Here are the effective hole mass, maximum zone-centre phonon frequency without LO shift and density I got for 11 crystals that contain magnesium. All values were calculated in Quantum ESPRESSO with PBE.

| crystal | hole mass (mₑ) | max. phonon at Γ, no LO shift (cm⁻¹) | density (g/cm³) |
|---|---|---|---|
| Mg2SeS (P3m1) | 0.7 | 321.57 | 2.656 |
| Mg2ZnCdO4 (R3m) | 1.2 | 571.31 | 5.613 |
| MgZnCdTe3 (P3m1) | 0.2 | 257.17 | 4.843 |
| MgPb2SeS2 (Immm) | 0.2 | 206.13 | 6.455 |
| MgTlH3 (cubic perovskite) | 0.4 | 1106.48 | 5.842 |
| MgV2O6 (C2/m) | 3.2 | 989.34 | 2.981 |
| MgZn4CdO6 (Cm) | 0.5 | 528.07 | 5.262 |
| MgZnO2 (P3m1) | 1.0 | 515.17 | 4.125 |
| Mg2Cd2Te3Se (Amm2) | 0.3 | 261.21 | 4.550 |
| MgZn2CdS4 (P3m1) | 0.5 | 367.87 | 3.682 |
| MgSnO3 (R-3) | 1.9 | 597.96 | 5.416 |

In terms of maximum zone-centre phonon frequency without LO shift, MgTlH3 was at the top with 1106.48 cm⁻¹ and MgPb2SeS2 at the bottom with 206.13 cm⁻¹. There was a general tendency for a larger effective hole mass to go with a higher maximum zone-centre phonon frequency without LO shift. This did not hold for MgZnO2 compared with MgTlH3. With a larger effective hole mass of 1.0 mₑ against 0.4 mₑ, MgZnO2 still had a lower maximum zone-centre phonon frequency without LO shift, 515.17 cm⁻¹ against 1106.48 cm⁻¹. Averaged over the 3 crystals that contain selenium, the maximum zone-centre phonon frequency without LO shift was 262.97 cm⁻¹. For the others the mean was 616.67 cm⁻¹.